Here we look at 18 films that contain hafnium. For each one, PBEsol calculations in VASP gave the density of states near the Fermi level and surface energy shown in the table.

```
crystal           crystal structure    film  DOS within 0.2 eV of the Fermi level (states/eV per atom)  surface energy (J/m²)
Zr2HfTiN2(010)                 Amm2   3.8 Å                                                      0.903                   2.37
Hf6Al2CN(110)                  C2/m   6.3 Å                                                      0.919                   2.50
Hf3Ti2C5(010)                  Immm   4.5 Å                                                      0.196                   2.00
Zr3Hf2C2N3(010)                Immm   9.1 Å                                                      0.170                   1.68
HfNi2Sb(10-10)             P6_3/mmc   3.6 Å                                                      1.047                   2.40
Hf4N3(100)                   I4/mmm   9.0 Å                                                      0.599                   1.82
HfTa2C3(10-10)                P-3m1   8.3 Å                                                      0.357                   4.04
ZrHf2CN(11-20)                  R3m   8.1 Å                                                      0.744                   2.79
ScHf5(10-10)                  P-62m  19.1 Å                                                      0.790                   2.15
ZrHfIn2(010)                 P2_1/m   6.1 Å                                                      0.979                   1.48
HfTiSi(001)                    Cmcm   8.6 Å                                                      1.290                   1.65
Hf2TiN3(001)                   Immm   4.7 Å                                                      0.721                   3.24
HfAlNi(10-10)                 P-62m  17.7 Å                                                      0.534                   2.43
ZrHfC2(010)                    Pmmn   9.3 Å                                                      0.152                   1.91
HfTiSi2(110)                 Pmc2_1   9.0 Å                                                      0.739                   2.34
Zr2Hf2C3N(11-20)               R-3m   6.5 Å                                                      0.340                   3.46
ZrHf2TiN4(010)                 C2/m   6.3 Å                                                      0.469                   3.01
Zr3Hf2N5(100)                  C2/m  13.9 Å                                                      0.327                   2.93
```

There is no clear tendency between surface energy and density of states near the Fermi level among these crystals. The density of states near the Fermi level ranges from 0.152 states/eV per atom for ZrHfC2(010) up to 1.290 states/eV per atom for HfTiSi(001). Averaged over the 7 crystals that contain carbon, the density of states near the Fermi level is 0.411 states/eV per atom. The remaining crystals average 0.763 states/eV per atom.